Single layers: band gap and electron affinity

Given below: band gap and electron affinity of 10 single layers. All values were calculated with rev-vdW-DF2, using Quantum ESPRESSO.

| crystal | band gap (eV) | electron affinity (eV) |
|---|---|---|
| AsN | 1.9 | 3.406 |
| BiSb5Te9 | 0.8 | 4.471 |
| SnPHO3 | 4.1 | 2.275 |
| Hf2TiS6 | 0.7 | 5.646 |
| SnPS3 | 1.7 | 4.279 |
| SrBiS2F | 0.8 | 4.557 |
| ZrSe2 | 0.4 | 5.314 |
| FePTe3 | 0.0 | 4.921 |
| Bi2Se3 | 0.9 | 5.250 |
| Ga2Se5 | 1.4 | 4.152 |

The largest band gap belongs to SnPHO3, at 4.1 eV. The smallest belongs to FePTe3, at 0.0 eV. Crystals with a larger electron affinity mostly have a smaller band gap. Hf2TiS6 and FePTe3 go against this. Hf2TiS6 has the larger electron affinity (5.646 eV against 4.921 eV), yet its band gap is larger: 0.7 eV against 0.0 eV.